The following table covers 9 crystals that contain aluminium. The volume per atom, Young's modulus and Debye temperature given there were calculated in the unnamed code with PBEsol.

| crystal | structure | volume per atom (Å³) | Young's modulus (GPa) | elastic Debye temperature (K) |
|---|---|---|---|---|
| Sc2AlIn2N5 | C2/m | 11.198 | 311 | 665.0 |
| TiAlWC | P6_3mc | 13.149 | 325 | 552.6 |
| TaAlMoC | P6_3mc | 13.595 | 325 | 510.4 |
| TaAlNiIr | P4mm | 13.690 | 291 | 395.5 |
| Al2S3 | R-3c | 17.082 | 143 | 564.5 |
| Al3Ga2InP6 | P31m | 21.067 | 112 | 430.4 |
| Al3As2P | Imm2 | 22.009 | 106 | 420.1 |
| Al2InSb2As | Cm | 28.516 | 72 | 265.6 |
| AlCdBiTe | R3m | 32.950 | 48 | 181.2 |

There is a general tendency for the volume per atom to be smaller where the Young's modulus is higher. An exception can be seen in TaAlMoC, whose Young's modulus (325 GPa) is higher than that of Sc2AlIn2N5 (311 GPa), while its volume per atom (13.595 Å³) is larger than that of Sc2AlIn2N5 (11.198 Å³).